This table covers 9 crystals of space group Cm. For each crystal it gives bulk modulus and Debye temperature. The values come from PBEsol calculations run in the unnamed plane-wave code.

```
crystal      bulk modulus (GPa)  elastic Debye temperature (K)
Hg4Se3S                    52.8                          147.8
Cd3HgTeSe2S                50.3                          167.8
ZnInCuSe3                  63.2                          242.1
Ga3InSb2P2                 61.4                          294.1
GaCdCuS3                   74.8                          297.2
CrPdPt3                   197.2                          333.1
AlGa3P2N2                 120.0                          519.3
WMoSiGe3                  195.3                          535.9
Sc3Ga2InN6                206.3                          644.8
```

In this table, a higher Debye temperature tends to go with a higher bulk modulus. The tendency has exceptions. Compare Cd3HgTeSe2S with Hg4Se3S. The Debye temperature is 167.8 K for Cd3HgTeSe2S and 147.8 K for Hg4Se3S, so it is higher for Cd3HgTeSe2S. The bulk modulus is 50.3 GPa for Cd3HgTeSe2S and 52.8 GPa for Hg4Se3S, which is lower for Cd3HgTeSe2S. The Debye temperature ranges from 147.8 K for Hg4Se3S to 644.8 K for Sc3Ga2InN6.